For 9 crystals with the chalcopyrite structure, the table gives the lattice parameter a, density and band gap. These are calculated values, obtained with PBEsol in the unnamed plane-wave code. We include the mean atomic mass for reference. It comes from the chemical formula, not from the calculations.

| crystal | a (Å) | mean atomic mass (u) | density (g/cm³) | band gap (eV) |
|---|---|---|---|---|
| AgInTe2 | 6.431 | 119 | 6.0 | 0.1 |
| GaAgSe2 | 5.917 | 84 | 5.7 | 0.2 |
| CdGeAs2 | 5.942 | 84 | 5.6 | 0.1 |
| ZnSnAs2 | 5.839 | 83 | 5.5 | 0.0 |
| GaCuSe2 | 5.570 | 73 | 5.6 | 0.1 |
| AgGaS2 | 5.651 | 60 | 4.8 | 0.9 |
| CdSiP2 | 5.644 | 51 | 4.0 | 1.2 |
| ZnGeP2 | 5.424 | 50 | 4.2 | 1.1 |
| ZnSiP2 | 5.353 | 39 | 3.5 | 1.2 |

On the whole, the mean atomic mass is higher where the lattice parameter a is larger, although this is a tendency and not a strict rule. AgGaS2 and GaCuSe2 go against this. Although AgGaS2 has the larger lattice parameter a of the two (5.651 Å and 5.570 Å), its mean atomic mass of 60 u is lower than the 73 u of GaCuSe2. The lattice parameter a is largest for AgInTe2, at 6.431 Å, and smallest for ZnSiP2, at 5.353 Å. If we take the 3 crystals that contain phosphorus, their lattice parameter a averages 5.474 Å. For the rest of the table the average is 5.892 Å.